Calculated substitution energy and change in volume per atom for point defects in crystals that contain tellurium

We ran MACE-MPA-0+D3(BJ) calculations in MACE for 21 point defects in crystals that contain tellurium. The table gives the resulting substitution energy and change in volume per atom for each of them.

| crystal | crystal structure | defect | substitution energy (eV) | change in volume (%) |
|---|---|---|---|---|
| MoTeS | P-3m1 | N-doped, −0.8% biaxial strain in the (0001) plane, cell of 24 atoms | 2.1 | -0.9 |
| Zn6TeSe3S2 | Pm | P-doped, cell of 24 atoms | 1.2 | -0.8 |
| Ga4TeSe3 | P3m1 | P-doped, cell of 32 atoms | 1.1 | -0.1 |
| Ga4TeSe2S | P3m1 | Bi-doped, cell of 32 atoms | 1.0 | -0.6 |
| GaInTeSe | P3m1 | Sb-doped, cell of 32 atoms | 1.0 | -0.1 |
| MgZnCd2Te4 | I-4 | Cu-doped, cell of 32 atoms | 0.9 | -1.2 |
| GaTe | P-6m2 | Ge-doped, cell of 32 atoms | 0.8 | 0.1 |
| GaAgTe2 | I-42d | Pb-doped, cell of 32 atoms | 0.7 | 2.8 |
| InTe | P6_3/mmc | Cd-doped, cell of 32 atoms | 0.3 | 0.3 |
| ZnSnTe2 | R3m | In-doped, cell of 28 atoms | 0.1 | 1.5 |
| Bi3SbTe5Se | R3m | S-doped, cell of 40 atoms | 0.0 | -0.5 |
| ZnHgTeS | Pmm2 | Al-doped, cell of 32 atoms | 0.0 | 0.7 |
| WTeSe | P6_3mc | As-doped, cell of 24 atoms | -0.1 | -0.4 |
| BiSb5Te6 | P3m1 | I-doped, cell of 36 atoms | -0.5 | 0.8 |
| Sb4Te5Se | P2/m | Cl-doped, cell of 40 atoms | -0.5 | 0.6 |
| As2Te3 | C2/m | Al-doped, cell of 30 atoms | -0.5 | 0.9 |
| Bi2Te2S | R-3m | I-doped, cell of 35 atoms | -0.5 | 0.8 |
| GaInTe2 | P-6m2 | Cl-doped, cell of 32 atoms | -0.6 | -1.1 |
| MgZnTe2 | R3m | Li-doped, cell of 28 atoms | -0.7 | 1.8 |
| ZnTe | wurtzite | Cl-doped, cell of 36 atoms | -0.7 | -1.0 |
| Bi2Sb2Te5S | Cm | Mg-doped, cell of 30 atoms | -1.1 | -0.8 |

Pb-doped GaAgTe2 has the largest change in volume per atom of all entries (2.8 %), while Cu-doped MgZnCd2Te4 has the smallest (-1.2 %). There is no clear connection between the change in volume per atom and the substitution energy of these crystals.